# Defect formation energy and outward shift of the neighbours of point defects in crystals that contain hafnium

The table below lists the defect formation energy and outward shift of the neighbours of 16 point defects in crystals that contain hafnium, calculated with MACE-MPA-0 in MACE.

| crystal | crystal structure | defect | defect formation energy (eV) | mean outward shift of neighbours (Å) |
|---|---|---|---|---|
| SrHfSb2 | R-3m | Sb vacancy, cell of 27 atoms | 2.65 | 0.142 |
| HfTi2WSi8 | Pm | Ti vacancy (site 1 of 2), cell of 23 atoms | 3.00 | -0.080 |
| Hf2CN | R-3m | C vacancy, cell of 27 atoms | 2.15 | 0.076 |
| HfTiO4 | P2_12_12 | Ti vacancy, cell of 23 atoms | 14.80 | 0.235 |
| Hf3CN2 | I4/mmm | Hf vacancy (next to 1 C and 5 N), cell of 29 atoms | 3.20 | 0.115 |
| HfVH4 | R-3m | V vacancy, cell of 23 atoms | 0.87 | 0.068 |
| HfTi4N5 | I4/m | N vacancy (next to 1 Hf and 5 Ti), cell of 29 atoms | 2.71 | 0.083 |
| Hf2Ge | I4/mcm | Hf vacancy, cell of 23 atoms | 3.26 | -0.005 |
| Hf3Al2WC2 | P3m1 | Hf vacancy (site 2 of 3), cell of 31 atoms | 4.48 | 0.080 |
| Hf7TiC4N4 | Pmm2 | N-on-C antisite (next to 4 Hf and 2 Ti), cell of 32 atoms | -1.60 | 0.022 |
| Hf2Ti2CN3 | Pmm2 | Hf vacancy (site 1 of 2), cell of 31 atoms | 4.48 | 0.048 |
| HfTe3 | – | Te vacancy (next to 4 Hf), sheet, cell of 31 atoms | 0.69 | 0.197 |
| HfSi2SnO8 | Cmm2 | O vacancy (site 3 of 4), cell of 23 atoms | 4.87 | 0.265 |
| Hf5Ga3 | P6_3/mcm | Hf-on-Ga antisite, cell of 32 atoms | 3.03 | 0.028 |
| Hf2SiGeO8 | I-4 | O vacancy (next to 1 Ge), cell of 23 atoms | 4.18 | -0.322 |
| HfSiO4 | F-43m | O vacancy, cell of 23 atoms | 5.75 | -0.129 |

Comparing the outward shift of the neighbours with the defect formation energy, there is no clear relation between them for this set of crystals. The defects are neutral, and their energies are for atoms exchanged with the pure elements.